Calculated values of surface energy and mean nearest-neighbour distance for films that contain gallium

The surface energy and mean nearest-neighbour distance of 18 films that contain gallium were computed at the MACE-MPA-0 level with MACE. The table below gives the results.

| crystal | crystal structure | film | surface energy (J/m²) | mean nearest-neighbour distance (Å) |
|---|---|---|---|---|
| GaInCu2O4(11-20) | P-3m1 | 4.7 Å | 0.83 | 1.886 |
| NbGaO4(001) | P2/c | 7.4 Å | 1.02 | 1.921 |
| Ga2CO(11-20) | P3m1 | 8.3 Å | 0.75 | 1.937 |
| LiGaO2(110) | P4/mmm | 4.2 Å | 0.24 | 1.983 |
| Al2GaAs2P(010) | Imm2 | 17.8 Å | 0.65 | 2.402 |
| Ga2In2BiP3(010) | Cm | 4.1 Å | 0.37 | 2.437 |
| Ga4CdAs4Se(11-20) | R3m | 4.1 Å | 0.43 | 2.458 |
| AlGaInAs3(11-20) | P3m1 | 6.2 Å | 0.53 | 2.484 |
| Li2GaRh(110) | F-43m | 8.4 Å | 0.92 | 2.522 |
| Ga3BiAs2(100) | I-4m2 | 8.5 Å | 0.41 | 2.526 |
| NbGaSi2(001) | P2_1 | 5.0 Å | 0.82 | 2.526 |
| EuAl2GaAs(11-20) | P3m1 | 8.5 Å | 0.66 | 2.655 |
| AlGa3Sb4(010) | Cm | 8.7 Å | 0.45 | 2.660 |
| GaInSb2(11-20) | P3m1 | 6.7 Å | 0.34 | 2.704 |
| NbGa3(100) | I4/mmm | 3.8 Å | 1.48 | 2.711 |
| Ti2AlGa(110) | Pmmm | 9.3 Å | 1.53 | 2.746 |
| GaIn4Sb5(100) | I-4m2 | 4.6 Å | 0.34 | 2.779 |
| LuGa3(111) | Cu3Au type | 12.2 Å | 0.90 | 2.915 |

Sorting by the surface energy did not bring the mean nearest-neighbour distance into any clear order here. Ti2AlGa(110) had the highest surface energy, at 1.53 J/m², and LiGaO2(110) the lowest, at 0.24 J/m². The surface energy hardly differed between GaInCu2O4(11-20) (0.83 J/m²) and NbGaSi2(001) (0.82 J/m²), while the mean nearest-neighbour distance did: 1.886 Å against 2.526 Å.